# Computed change in volume per atom, distance to the site's neighbours and maximum gap near the Fermi level across point defects in crystals that contain beryllium

The table below lists change in volume per atom, distance to the site's neighbours and maximum gap near the Fermi level for 8 point defects in crystals that contain beryllium. All values were calculated with PBE in the unnamed plane-wave code.

| crystal | crystal structure | defect | change in volume (%) | mean distance to neighbours (Å) | max. gap near the Fermi level (eV) |
|---|---|---|---|---|---|
| BeF2 | P3_121 | 5.56% Li | 2.620 | 1.81 | 8.02 |
| Ca2Be4As3P | Cm | Si-doped, cell of 50 atoms | -0.192 | 2.28 | 0.51 |
| BeCdTeSe | P3m1 | I-doped, cell of 36 atoms | 2.119 | 2.48 | 1.15 |
| BaBe3O4 | P-62c | F-doped, cell of 64 atoms | 0.524 | 1.82 | 3.54 |
| Be2Al3GaO8 | Pm | Ge-doped, cell of 42 atoms | 1.681 | 1.89 | 2.90 |
| BeCdSn2P4 | I-4 | Sb-doped, cell of 32 atoms | 0.818 | 2.58 | 0.58 |
| Zn3Be2Te3Se2 | R3m | P-doped, cell of 30 atoms | -3.240 | 2.30 | 0.82 |
| MgBe3O4 | I-42m | Ga-doped, cell of 64 atoms | 0.832 | 2.00 | 4.51 |

Among these crystals, Sb-doped BeCdSn2P4 has the largest distance to the site's neighbours (2.58 Å) and BeF2 with 5.56% Li the smallest (1.81 Å). As a general tendency, the distance to the site's neighbours is smaller in crystals whose maximum gap near the Fermi level is larger. I-doped BeCdTeSe and Si-doped Ca2Be4As3P go against this trend: I-doped BeCdTeSe has the larger maximum gap near the Fermi level of the two (1.15 eV against 0.51 eV), yet its distance to the site's neighbours is larger (2.48 Å against 2.28 Å). On average, the distance to the site's neighbours is 1.90 Å for the 3 crystals that contain oxygen and 2.29 Å for the others.